Here we give the elastic constant C12, maximum zone-centre phonon frequency without LO shift and minimum optical phonon frequency of 16 crystals that contain gallium. The values come from PET-MAD-S 1.6+D3(BJ) calculations in UPET 0.3.1.

| crystal | C12 (GPa) | max. phonon at Γ, no LO shift (cm⁻¹) | min. optical phonon at Γ (cm⁻¹) |
|---|---|---|---|
| Al2GaBN4 (I-42m) | 159.66 | 805.5 | 272.2 |
| GaBP2 (R3m) | 51.69 | 724.7 | 132.7 |
| AlGa4As5 (I-4) | 40.25 | 352.9 | 92.0 |
| GaCd2CuS4 (I-42m) | 59.56 | 334.3 | 58.7 |
| AlGa4P5 (R3m) | 48.49 | 463.5 | 56.4 |
| Al7GaP8 (R3m) | 50.46 | 487.9 | 47.5 |
| AlGa4As5 (R3m) | 39.26 | 381.0 | 44.1 |
| Al2Ga2InAs5 (R3m) | 40.58 | 381.3 | 39.6 |
| Ga3InSb4 (P3m1) | 31.89 | 222.4 | 32.9 |
| AlGa4Sb5 (R3m) | 32.70 | 325.7 | 32.6 |
| GaInAsN (P3m1) | 61.84 | 646.2 | 32.1 |
| Ga2InSb3 (P3m1) | 31.31 | 223.0 | 24.9 |
| AlGa3TlSb5 (R3m) | 30.75 | 320.3 | 23.3 |
| GaInS2 (P6_3mc) | 30.98 | 329.0 | 23.1 |
| Al3Ga5S8 (P3m1) | 38.74 | 444.8 | 15.8 |
| AlGaTe2 (P3m1) | 19.90 | 394.1 | 12.4 |

The elastic constant C12 ranges from 19.90 GPa for AlGaTe2 to 159.66 GPa for Al2GaBN4. Crystals with a higher elastic constant C12 mostly have a higher minimum optical phonon frequency as well. There are exceptions. AlGa4As5 (I-4) and GaInAsN are a counterexample. With 61.84 GPa against 40.25 GPa, GaInAsN has the higher elastic constant C12. But its minimum optical phonon frequency is lower: 32.1 cm⁻¹, against 92.0 cm⁻¹ for AlGa4As5 (I-4). Al3Ga5S8 and Ga2InSb3 also break the trend. The elastic constant C12 of Al3Ga5S8 is higher, at 38.74 GPa against 31.31 GPa. But the minimum optical phonon frequency of Al3Ga5S8 is lower, at 15.8 cm⁻¹ against 24.9 cm⁻¹.